# Table of Fermi velocity and density of states near the Fermi level, crystals that contain nickel

Calculated values of Fermi velocity and density of states near the Fermi level follow for 10 crystals that contain nickel. Method: vdW-DF. Program: SIESTA. The input structures had already been relaxed using PBEsol. Note on the mass column: it is taken from the formula and was not calculated.

| crystal | structure | mean atomic mass (u) | mean Fermi velocity (×10⁵ m/s) | DOS within 0.2 eV of the Fermi level (states/eV per atom) |
|---|---|---|---|---|
| MnInNiAu | F-43m | 106.4 | 5.751 | 0.6 |
| FeNi | P4/mmm | 57.3 | 4.713 | 0.6 |
| LuAlNiRe | F-43m | 111.7 | 4.060 | 0.8 |
| FeCoNiPt | Pmmm | 92.1 | 3.717 | 0.7 |
| VNi2 | Immm | 56.1 | 3.571 | 0.8 |
| CoNi2 | CdI2 type | 58.8 | 3.117 | 1.2 |
| FeNi3 | R-3m | 58.0 | 2.788 | 1.2 |
| Ni3Pd | R-3m | 70.6 | 2.583 | 1.6 |
| Fe3Ni | Cu3Au type | 56.6 | 2.555 | 1.3 |
| MnNi3 | Cu3Au type | 57.8 | 2.355 | 1.0 |

MnInNiAu has the highest Fermi velocity in the table, at 5.751 ×10⁵ m/s. MnNi3 has the lowest, at 2.355 ×10⁵ m/s. The trend is negative. Crystals whose Fermi velocity is higher usually show a lower density of states near the Fermi level. The trend fails for Ni3Pd and MnNi3. Of the two, Ni3Pd has the higher Fermi velocity, at 2.583 ×10⁵ m/s against 2.355 ×10⁵ m/s. Yet its density of states near the Fermi level of 1.6 states/eV per atom is higher than the 1.0 states/eV per atom of MnNi3.